Here we look at 11 crystals of space group Imm2. For each one, the table gives the longitudinal speed of sound and minimum optical phonon frequency as calculated with PBE using CP2K.

```
crystal    longitudinal speed of sound (km/s)  min. optical phonon at Γ (cm⁻¹)
SiC                                     11.15                           313.42
TaNbN2                                   7.53                           190.25
Al3AsP2                                  7.05                           112.98
SiGe                                     5.87                           100.79
Al3SbAs2                                 5.35                            76.58
SiGe9                                    5.09                            65.67
GaIn2AsN2                                5.05                            80.01
Al3Sb2As                                 4.98                            67.24
Ga2InSbP2                                4.65                            79.43
SiSn                                     4.61                            68.66
Ge9Pb                                    4.26                            38.60
```

The highest longitudinal speed of sound belongs to SiC, at 11.15 km/s. At the other end sits Ge9Pb, whose longitudinal speed of sound of 4.26 km/s is the lowest in the table. Next, compare minimum optical phonon frequency and longitudinal speed of sound. In this table, a higher minimum optical phonon frequency usually goes along with a higher longitudinal speed of sound. Exceptions do occur, such as Ga2InSbP2 compared with SiGe9. With 79.43 cm⁻¹ against 65.67 cm⁻¹, Ga2InSbP2 has the higher minimum optical phonon frequency, but its longitudinal speed of sound (4.65 km/s) is lower than that of SiGe9 (5.09 km/s). A second exception appears when we compare GaIn2AsN2 with Al3SbAs2. Of the two, GaIn2AsN2 has the higher minimum optical phonon frequency (80.01 cm⁻¹ against 76.58 cm⁻¹), yet its longitudinal speed of sound is lower than that of Al3SbAs2 (5.05 km/s against 5.35 km/s).